Here we compare 18 crystals of two elements. We calculate their minimum direct gaps with G0W0@LDA, using ABINIT 10.8.3. The calculations start from crystal structures that PBE has already relaxed. We obtain the mean atomic mass from the formula alone, not from the calculations.

```json
[
  {"crystal": "BN (zinc blende)", "minimum direct gap (eV)": 10.960, "mean atomic mass (u)": 12.41},
  {"crystal": "NaF (rock salt)", "minimum direct gap (eV)": 10.671, "mean atomic mass (u)": 20.99},
  {"crystal": "BaF2 (fluorite)", "minimum direct gap (eV)": 9.906, "mean atomic mass (u)": 58.44},
  {"crystal": "PbF2 (fluorite)", "minimum direct gap (eV)": 6.875, "mean atomic mass (u)": 81.73},
  {"crystal": "KBr (rock salt)", "minimum direct gap (eV)": 6.822, "mean atomic mass (u)": 59.50},
  {"crystal": "MgO (wurtzite)", "minimum direct gap (eV)": 5.840, "mean atomic mass (u)": 20.15},
  {"crystal": "Na2S (antifluorite)", "minimum direct gap (eV)": 4.163, "mean atomic mass (u)": 26.01},
  {"crystal": "TiO2 (P4_2/nmc)", "minimum direct gap (eV)": 3.956, "mean atomic mass (u)": 26.62},
  {"crystal": "AlP (wurtzite)", "minimum direct gap (eV)": 3.145, "mean atomic mass (u)": 28.98},
  {"crystal": "BAs (wurtzite)", "minimum direct gap (eV)": 2.678, "mean atomic mass (u)": 42.87},
  {"crystal": "AlAs (zinc blende)", "minimum direct gap (eV)": 2.287, "mean atomic mass (u)": 50.95},
  {"crystal": "CuI (wurtzite)", "minimum direct gap (eV)": 1.953, "mean atomic mass (u)": 95.22},
  {"crystal": "PbTe (zinc blende)", "minimum direct gap (eV)": 1.782, "mean atomic mass (u)": 167.40},
  {"crystal": "CuCl (wurtzite)", "minimum direct gap (eV)": 1.560, "mean atomic mass (u)": 49.50},
  {"crystal": "CuBr (wurtzite)", "minimum direct gap (eV)": 1.286, "mean atomic mass (u)": 71.72},
  {"crystal": "SnC (zinc blende)", "minimum direct gap (eV)": 1.239, "mean atomic mass (u)": 65.36},
  {"crystal": "CdSe (wurtzite)", "minimum direct gap (eV)": 1.045, "mean atomic mass (u)": 95.69},
  {"crystal": "CdSe (zinc blende)", "minimum direct gap (eV)": 1.018, "mean atomic mass (u)": 95.69}
]
```

The mean atomic mass and the minimum direct gap mostly move in opposite directions in this table. PbF2 and BAs break the tendency. The mean atomic mass is higher for PbF2 (81.73 u, against 42.87 u), while the minimum direct gap is larger for PbF2 (6.875 eV, against 2.678 eV). The 3 crystals that contain fluorine have a mean minimum direct gap of 9.151 eV, while the others average 3.316 eV.